Values of mean nearest-neighbour distance and band gap calculated for single layers that contain iodine

Below are the mean nearest-neighbour distance and band gap of 12 single layers that contain iodine, obtained from PBE+D3(BJ) calculations in the unnamed code.

| crystal | mean nearest-neighbour distance (Å) | band gap (eV) |
|---|---|---|
| CaCdI4 | 3.04 | 2.5 |
| Bi2I5Br | 3.02 | 2.6 |
| MgCdI4 | 2.94 | 2.3 |
| SrIF | 2.81 | 4.6 |
| BiSbS2I2 | 2.76 | 1.6 |
| LaBiI2O2 | 2.73 | 1.7 |
| AlPd5I2 | 2.70 | 0.0 |
| LaYI2O2 | 2.65 | 3.6 |
| KYI2F2 | 2.64 | 0.0 |
| WPI | 2.56 | 0.0 |
| As4P3I3 | 2.46 | 0.0 |
| NbI2O | 2.34 | 0.8 |

Crystals with a larger mean nearest-neighbour distance tend to have a larger band gap as well. One departure from this trend concerns CaCdI4 and SrIF. Although the mean nearest-neighbour distance of CaCdI4 is larger (3.04 Å versus 2.81 Å), its band gap is smaller (2.5 eV versus 4.6 eV).